### The densities of states near the Fermi level of crystals of space group C2/m

The table below lists the densities of states near the Fermi level of 10 crystals of space group C2/m, calculated with LDA in FLEUR MaX-R8.1. Before these calculations, all structures were relaxed with PBEsol. The column with the mean atomic mass is derived from the formula and not from any calculation.

```
crystal      mean atomic mass (u)  DOS within 0.2 eV of the Fermi level (states/eV per atom)
WMoSi4                         65                                                      0.086
CrWSi4                         58                                                      0.131
Ta4WC5                         97                                                      0.327
Ta2Nb2Mo2C3                    86                                                      0.372
TiO                            32                                                      0.400
HfTi4N5                        44                                                      0.402
Hf4ZnSn                       150                                                      0.489
W2Mo5                         121                                                      0.575
V2Co3Cu3                       59                                                      0.640
Zr2ZnAl2Ni                     60                                                      0.743
```

The density of states near the Fermi level ranges from 0.086 states/eV per atom for WMoSi4 to 0.743 states/eV per atom for Zr2ZnAl2Ni. Here the density of states near the Fermi level varies without clear regard to the mean atomic mass. The mean density of states near the Fermi level is 0.280 states/eV per atom among the 4 crystals that contain tungsten and 0.508 states/eV per atom among the others.